### The Fermi velocity and degree of spin polarisation near the Fermi level of crystals that contain palladium from calculation

The table lists the Fermi velocity and degree of spin polarisation near the Fermi level of 11 crystals that contain palladium, calculated with PBEsol in GPAW 26.7.0.

| crystal | structure | mean Fermi velocity (×10⁵ m/s) | degree of spin polarisation (%) |
|---|---|---|---|
| Ni3Pd | Pmmm | 2.2 | 79 |
| NiPd | R-3m | 3.0 | 77 |
| Ni2AuPd | I-4m2 | 2.2 | 76 |
| NiPd | C2/m | 2.4 | 76 |
| Co3Pd | Cmmm | 2.8 | 75 |
| Co2PdPt | C2/m | 3.2 | 68 |
| FePd | P-3m1 | 3.0 | 67 |
| Fe2PdPt | C2/m | 3.5 | 58 |
| CoPd | P-3m1 | 3.9 | 54 |
| MnFePdPt | P4mm | 4.2 | 41 |
| FeCoPdRu | Pmmm | 2.9 | 13 |

The data showed a general tendency for the degree of spin polarisation near the Fermi level to be lower where the Fermi velocity was higher. Against this tendency, the Fermi velocity of Co2PdPt (3.2 ×10⁵ m/s) exceeded that of FeCoPdRu (2.9 ×10⁵ m/s), while the degree of spin polarisation near the Fermi level of Co2PdPt, at 68 %, was higher than that of FeCoPdRu, at 13 %.